# Table of formation energy and maximum zone-centre phonon frequency without LO shift for crystals that contain barium

The table below lists the formation energy and maximum zone-centre phonon frequency without LO shift of 14 crystals that contain barium. All values were calculated with LDA in VASP.

| crystal | formation energy (eV/atom) | max. phonon at Γ, no LO shift (cm⁻¹) |
|---|---|---|
| BaAu5 (P6/mmm) | -0.45 | 176.7 |
| Ba2PCl (R-3m) | -1.79 | 223.9 |
| BaMg2 (P6_3/mmc) | -0.10 | 234.8 |
| BaS (NiAs type) | -2.15 | 236.4 |
| BaCdAsF (P4/nmm) | -1.99 | 262.1 |
| Ba2TiSnO6 (Amm2) | -3.06 | 698.9 |
| Ba2ZrTiO6 (P4mm) | -3.60 | 716.5 |
| Ba2HfPbO6 (P4/mmm) | -2.93 | 732.6 |
| Ba2ZrPbO6 (P4/mmm) | -2.89 | 746.9 |
| Ba2TiPbO6 (P4/mmm) | -2.75 | 755.4 |
| Ba2ZrSnO6 (P4/mmm) | -3.17 | 766.7 |
| BaSrTi2O6 (Fm-3m) | -3.56 | 804.8 |
| BaSrZr2O6 (Pmm2) | -3.68 | 810.5 |
| BaCaSn2O6 (P4/mmm) | -2.54 | 818.5 |

The maximum zone-centre phonon frequency without LO shift ranges from 176.7 cm⁻¹ for BaAu5 to 818.5 cm⁻¹ for BaCaSn2O6. In this table, a higher formation energy mostly goes along with a lower maximum zone-centre phonon frequency without LO shift. This does not hold for BaCaSn2O6 and Ba2ZrTiO6. Although BaCaSn2O6 has the higher formation energy of the two (-2.54 eV/atom against -3.60 eV/atom), its maximum zone-centre phonon frequency without LO shift is higher, at 818.5 cm⁻¹ against 716.5 cm⁻¹.